Results on shear modulus, lattice parameter b and Debye temperature for crystals of space group Pm

For 7 crystals of space group Pm, the shear modulus, lattice parameter b and Debye temperature have been calculated with LDA, using the unnamed code. The results are collected in the table below.

```
crystal     shear modulus (GPa)  b (Å)  elastic Debye temperature (K)
Sr4ICl7                      17  4.369                          233.5
Ba4ICl7                      15  4.629                          201.2
Nb2PtIrMo4                  102  4.966                          378.5
Ba4I7Cl                      10  5.018                          137.4
CoNiPd2Ge4                   63  3.398                          363.7
Ba4I5Cl3                     13  4.952                          159.7
Pb4ICl7                      14  4.447                          162.7
```

The shear modulus ranges from 10 GPa for Ba4I7Cl to 102 GPa for Nb2PtIrMo4. The sequence of crystals is the same whether they are arranged by Debye temperature or by shear modulus. A distinction can be drawn between the 3 crystals that contain barium, with a mean shear modulus of 13 GPa, and the rest, with 49 GPa.